All the values in the table below come from calculations, not measurements: PBE in SIESTA 5.4.2 was used to work out the mean nearest-neighbour distance, band gap, formation energy and density of 11 crystals that contain gallium. With PBE, calculated volumes usually come out slightly too large, so the densities are slightly too low.

```
crystal               mean nearest-neighbour distance (Å)  band gap (eV)  formation energy (eV/atom)  density (g/cm³)
Ga3B2Sb2P3 (R3m)                                     2.28           0.00                      0.0410            4.624
GaSb (wurtzite)                                      2.70           0.00                     -0.1592            5.227
AlGaPN (P-6m2)                                       2.23           0.00                     -0.0152            3.649
Al3Ga2Ni5 (P4/mmm)                                   2.52           0.00                     -0.5383            6.924
AlGa4As4N (R3m)                                      2.34           0.00                     -0.2526            4.755
Ga4Te3S (Cmmm)                                       2.77           0.16                     -0.3108            5.151
Ga5In2P7 (R3m)                                       2.42           0.80                     -0.3397            4.128
AlGa2As2P (Imm2)                                     2.44           1.06                     -0.4350            4.159
AlGaInP3 (Cm)                                        2.42           1.51                     -0.4252            3.694
Zn2AlGa2InO8 (C2/m)                                  2.00           2.05                     -1.9065            5.693
LiGaSeS (I2_12_12_1)                                 2.39           2.40                     -1.0536            3.487
```

There is a tendency here: the higher the formation energy, the smaller the band gap. It does not hold for every pair. Compare Ga4Te3S with Al3Ga2Ni5. Although Ga4Te3S has the higher formation energy of the two (-0.3108 eV/atom and -0.5383 eV/atom), its band gap of 0.16 eV is larger than the 0.00 eV of Al3Ga2Ni5. If we pick out the 3 crystals that contain indium, their average band gap is 1.45 eV. For the others, it is 0.45 eV.